**Distance to the site's neighbours and change in volume per atom of point defects in crystals that contain niobium**

The table lists the distance to the site's neighbours and change in volume per atom of 7 point defects in crystals that contain niobium. All values were calculated with CHGNet 0.3.0 in the chgnet package.

| crystal | crystal structure | defect | mean distance to neighbours (Å) | change in volume (%) |
|---|---|---|---|---|
| Nb2InC | P6_3/mmc | Mo-doped, cell of 32 atoms | 2.1757 | -0.681 |
| TaNbMo2C2 | P3m1 | 8.33% N | 2.1553 | -0.105 |
| NbRh3 | Cu3Au type | 8.33% Pd | 2.7863 | 0.636 |
| Nb3Al | Pm-3n | 4.17% Zr | 3.0632 | 0.851 |
| LiNbO3 | R3c | 25% Te | 2.0919 | 0.910 |
| NbSiC2 | P6_3mc | 12.5% Ga | 2.0227 | 1.162 |
| NbAlO4 | C2/m | 25% Ga | 1.9948 | 1.508 |

Where the change in volume per atom is larger, the distance to the site's neighbours is usually smaller. The tendency does not hold for Nb3Al with 4.17% Zr and Mo-doped Nb2InC. Although the change in volume per atom of Nb3Al with 4.17% Zr is larger (0.851 % against -0.681 %), its distance to the site's neighbours is larger (3.0632 Å against 2.1757 Å).